For 10 crystals of space group C2/m that contain oxygen, the formation energies were calculated with RPA@r2SCAN in VASP, and the table gathers the results. These calculations start from structures that had already been relaxed with HSE06. Mean atomic masses are fixed by the formula alone and are not outputs of the calculations.

| crystal | mean atomic mass (u) | formation energy (eV/atom) |
|---|---|---|
| LaAlAu2O4 | 78.0 | -1.996 |
| Sr2AgAuO4 | 68.0 | -1.678 |
| LaGaAu2O4 | 83.3 | -1.649 |
| Li2LaAlO4 | 30.5 | -2.666 |
| Al2GaInCu4O8 | 38.8 | -1.878 |
| Mg2GeSnO6 | 33.6 | -2.252 |
| LaAlCu2O4 | 44.6 | -2.209 |
| Mg2SiGeO6 | 24.5 | -2.583 |
| SiO2 | 20.0 | -2.893 |
| Mg2TiGeO6 | 26.5 | -2.675 |

Sorting the table by formation energy reveals a broad trend: crystals with a higher formation energy mostly have a higher mean atomic mass too. One pair that goes against it is Sr2AgAuO4 and LaAlAu2O4. Although Sr2AgAuO4 has the higher formation energy, -1.678 eV/atom compared with -1.996 eV/atom, its mean atomic mass of 68.0 u is lower than the 78.0 u of LaAlAu2O4.